### The elastic constant C12 and Young's modulus of crystals of space group R-3m from calculation

For 8 crystals of space group R-3m, the elastic constant C12 and Young's modulus given below were calculated with MACE-MPA-0 in MACE 0.3.16.

```
crystal	C12 (GPa)	Young's modulus (GPa)
SiGe	48.33	118
Li4GaIn2Sb	21.88	32
Nb2V2MoC5	192.62	423
Pb7Se5S2	26.29	57
Li4AlAgAu2	38.95	43
In2AsP	48.73	80
AuSbO2	54.37	43
Fe2Ni3	115.74	199
```

The lowest Young's modulus, 32 GPa, belongs to Li4GaIn2Sb, and the highest, 423 GPa, to Nb2V2MoC5. Ordered by Young's modulus, the crystals fall roughly into the same order of elastic constant C12. SiGe is an exception: its Young's modulus is higher than that of AuSbO2 (118 GPa against 43 GPa), yet its elastic constant C12 is lower (48.33 GPa against 54.37 GPa).